Record of band gaps for crystals of two elements

Runs in VASP 6.6.1 with B3LYP gave the band gaps of the 8 crystals of two elements listed in the table. The crystal structures had been relaxed with PBE before these calculations. The mean atomic mass was added from the formula and did not come from the calculations.

| crystal | structure | band gap (eV) | mean atomic mass (u) |
|---|---|---|---|
| YN | P6_3/mmc | 2.190 | 51.5 |
| YN | NiAs type | 1.761 | 51.5 |
| TlI | CsCl type | 2.957 | 165.6 |
| SiO2 | P4_12_12 | 7.533 | 20.0 |
| ZrO2 | P4_2/nmc | 5.989 | 41.1 |
| YCl3 | P6_3/m | 5.656 | 48.8 |
| InSb | wurtzite | 0.482 | 118.3 |
| Sn3N4 | I-43d | 1.464 | 58.9 |

At the top of the range for band gap stood SiO2 with 7.533 eV, and at the bottom stood InSb with 0.482 eV. The table showed a tendency for the band gap to be smaller in crystals whose mean atomic mass was higher. TlI and YN (NiAs type) were one exception. Although TlI had the higher mean atomic mass (165.6 u, against 51.5 u for YN (NiAs type)), its band gap of 2.957 eV was larger than the 1.761 eV of YN (NiAs type). For the 3 crystals that contain nitrogen, the mean band gap came to 1.805 eV. For the remaining crystals it came to 4.523 eV.